### Band gap, density, mean nearest-neighbour distance and formation energy in crystals of space group I-4m2 that contain sulfur, calculated values

The table lists band gap, density, mean nearest-neighbour distance and formation energy for 8 crystals of space group I-4m2 that contain sulfur. All values were calculated with r2SCAN in VASP.

| crystal | band gap (eV) | density (g/cm³) | mean nearest-neighbour distance (Å) | formation energy (eV/atom) |
|---|---|---|---|---|
| Ge4TeSeS2 | 0.00 | 5.259 | 2.7061 | −0.056 |
| GeSb2S4 | 0.00 | 4.576 | 2.7058 | −0.143 |
| GeBi2S4 | 0.00 | 5.970 | 2.7447 | −0.236 |
| Sn4TeSeS2 | 0.00 | 5.662 | 2.9053 | −0.317 |
| Ga2CuSbS2 | 0.00 | 4.914 | 2.3868 | −0.431 |
| CdHgSeS | 0.24 | 6.401 | 2.5901 | −0.487 |
| Cd3TeS2 | 0.99 | 5.146 | 2.6100 | −0.687 |
| Zn3Se2S | 2.07 | 4.943 | 2.3996 | −0.884 |

The band gap mostly runs against the formation energy. A higher formation energy tends to mean a smaller band gap. Mean formation energy: −0.145 eV/atom for the 3 crystals that contain germanium, −0.561 eV/atom for the rest. The highest formation energy is that of Ge4TeSeS2, at −0.056 eV/atom. The lowest formation energy is that of Zn3Se2S, at −0.884 eV/atom.